### Computed volume per atom and density of selected crystals that contain germanium

For 8 crystals that contain germanium, the volume per atom and density were calculated with CHGNet 0.3.0+D3(BJ) using the chgnet package, and the results are collected in the table below. No calculation was needed for the mean atomic mass, which is obtained from the formula.

```
crystal      structure  volume per atom (Å³)  mean atomic mass (u)  density (g/cm³)
GeBr4           P2_1/c                 33.28                 78.45              3.9
Zr2SiGeO8           P3                 24.11                 34.26              2.4
SiGe       zinc blende                 21.23                 50.36              3.9
GeO2          P6_3/mmc                 20.99                 34.88              2.8
GeF4              C2/c                 15.27                 29.72              3.2
Sc2Ge2O7          C2/m                 12.62                 31.56              4.2
Co2SiGe           P2_1                 11.22                 54.65              8.1
TiGeO4         P-42_1m                 10.05                 30.75              5.1
```

On the whole, the volume per atom is smaller where the density is higher. GeBr4 and GeO2 go against this tendency. The density is higher for GeBr4 (3.9 g/cm³) than for GeO2 (2.8 g/cm³), whereas the volume per atom of GeBr4, 33.28 Å³, is larger than that of GeO2, 20.99 Å³. Why is GeBr4 denser than GeO2 despite its larger volume per atom? Its atoms are heavier on average, 78.45 u compared with 34.88 u, and density is the mean atomic mass divided by the volume per atom. At the top of the range for volume per atom is GeBr4, with 33.28 Å³. At the bottom is TiGeO4, with 10.05 Å³.